# Results for crystals of two elements: elastic constant C12, shear modulus and elastic constant C11

This table holds elastic constant C12, shear modulus and elastic constant C11 of 13 crystals of two elements, all worked out by calculation in VASP with PBE+D4.

```
crystal	structure	C12 (GPa)	shear modulus (GPa)	C11 (GPa)
CsI	rock salt	2	4.17	25
CsBr	rock salt	3	5.31	28
MgI2	CdI2 type	14	10.50	50
MgBr2	CdI2 type	17	11.02	60
MgCl2	CdI2 type	19	11.80	72
AlSb	zinc blende	42	29.27	82
InP	zinc blende	52	31.27	92
GaAs	zinc blende	50	42.85	109
AlAs	wurtzite	52	38.87	131
AlP	zinc blende	68	47.43	131
GaAs	wurtzite	46	42.19	132
GaP	zinc blende	61	53.65	135
ZnO	wurtzite	116	39.40	194
```

The shear modulus and the elastic constant C11 broadly rise together in this table. AlP goes against this. Its shear modulus is higher than that of ZnO (47.43 GPa against 39.40 GPa), yet its elastic constant C11 is lower (131 GPa against 194 GPa). Along AlP 47.43 GPa, GaP 53.65 GPa, InP 31.27 GPa only one element changes, moving down its group. The shear modulus does not follow a single direction.